Below are calculated values of the band gaps for 15 crystals of space group Pnma. The method is GLLB-SC, and the program is GPAW. All structures had first been relaxed with PBE. The mean atomic mass follows directly from the formula. No calculation is needed for it.

```
crystal,mean atomic mass (u),band gap (eV)
SiGe,50.36,0.542
Sr2Si,67.78,1.303
CuSbSe2,85.81,1.324
CuBiS2,84.16,1.395
BaZrS3,64.95,2.342
HfPbS3,96.37,2.589
Ba2ZnS3,72.70,3.910
Sr2ZnS3,56.13,4.236
GeO2,34.88,5.107
TiO2,26.62,5.283
SrI2,113.81,6.620
CaSeO3,33.41,6.657
ZrO2,41.07,7.477
BaBr2,99.05,7.786
BaCl2,69.41,8.988
```

The band gap of BaCl2 is 8.988 eV, the largest in the table. The band gap of SiGe is 0.542 eV, the smallest. The mean atomic mass does not follow the band gap in any clear way in this table. For SrI2 and CaSeO3, the band gap is nearly the same, 6.620 eV against 6.657 eV. The mean atomic mass differs clearly, 113.81 u against 33.41 u.